### Defect formation energy and maximum atomic spin moment for platinum vacancies

I calculated the defect formation energy and maximum atomic spin moment for 9 platinum vacancies with PBEsol, using VASP, and list the results below.

| crystal | crystal structure | defect | defect formation energy (eV) | max. spin moment of an atom (μB) |
|---|---|---|---|---|
| PtS | P4_2/mmc | Pt vacancy, −1% biaxial strain in the (001) plane, cell of 31 atoms | 1.95 | 0.01 |
| Ni2Pt | Immm | Pt vacancy, cell of 26 atoms | 2.02 | 0.76 |
| NiCuPt | half-Heusler | Pt vacancy, cell of 23 atoms | −0.29 | 0.82 |
| CoCuPt2 | Pmmm | Pt vacancy, cell of 31 atoms | 2.12 | 1.98 |
| FeCo6Pt | P4/mmm | Pt vacancy, cell of 31 atoms | 2.37 | 2.58 |
| Fe6CoPt | R-3m | Pt vacancy, cell of 31 atoms | 2.45 | 2.76 |
| Fe2PdPt | I4/mmm | Pt vacancy, cell of 31 atoms | 2.69 | 2.92 |
| MnNi9Pt2 | Cmmm | Pt vacancy, cell of 23 atoms | 2.11 | 3.25 |
| Mn2Ni5Pt | P4/mmm | Pt vacancy, cell of 31 atoms | 2.54 | 3.29 |

Crystals with a larger maximum atomic spin moment mostly have a higher defect formation energy as well. The tendency does not hold for the Pt vacancy in MnNi9Pt2 and the Pt vacancy in FeCo6Pt. Although the Pt vacancy in MnNi9Pt2 has the larger maximum atomic spin moment, 3.25 μB compared with 2.58 μB, its defect formation energy of 2.11 eV is lower than the 2.37 eV of the Pt vacancy in FeCo6Pt. All defects here are neutral. Their energies refer to atoms exchanged with the pure elements.